## Results for films with (11-20) faces: surface energy and mean nearest-neighbour distance

We calculated the surface energy and mean nearest-neighbour distance of 13 films with (11-20) faces with MACE-MPA-0+D3(BJ), using MACE 0.3.16. The results are collected in the table.

```
crystal,crystal structure,film,surface energy (J/m²),mean nearest-neighbour distance (Å)
CdPbSeS(11-20),R3m,4.1 Å,0.36,2.6358
GaIn4As5(11-20),R3m,6.4 Å,0.68,2.5742
GaInP2(11-20),P3m1,4.0 Å,0.71,2.3562
Gd2SeO2(11-20),P-3m1,7.7 Å,1.44,2.3518
GaP(11-20),wurtzite,5.8 Å,0.91,2.3263
AlP(11-20),wurtzite,9.6 Å,1.05,2.3223
MgS2(11-20),R-3m,3.9 Å,0.74,2.2363
LaYO3(11-20),P3m1,7.6 Å,1.40,2.2340
SrMg2CO(11-20),P3m1,5.6 Å,1.17,2.1923
YScAl2N4(11-20),R-3m,4.7 Å,2.77,2.0597
Mg2ZnCdO4(11-20),P3m1,5.0 Å,1.31,1.9617
Li2TaSbO6(11-20),R-3,7.8 Å,1.55,1.9196
MgAlInO4(11-20),R3m,4.9 Å,1.46,1.9120
```

There was a general trend in the table for the surface energy to be lower when the mean nearest-neighbour distance was larger. Comparing Gd2SeO2(11-20) with MgS2(11-20) gave an exception. Gd2SeO2(11-20) had a larger mean nearest-neighbour distance, 2.3518 Å against 2.2363 Å, and still a surface energy that was higher, 1.44 J/m² against 0.74 J/m².

The trend also failed for YScAl2N4(11-20) and MgAlInO4(11-20). Although YScAl2N4(11-20) had a larger mean nearest-neighbour distance than MgAlInO4(11-20) (2.0597 Å vs. 1.9120 Å), the surface energy of YScAl2N4(11-20) (2.77 J/m²) was higher than that of MgAlInO4(11-20) (1.46 J/m²). The surface energy ranged from 0.36 J/m² for CdPbSeS(11-20) to 2.77 J/m² for YScAl2N4(11-20). The mean surface energy was 1.76 J/m² among the 3 crystals that contain aluminium and 1.03 J/m² among the rest.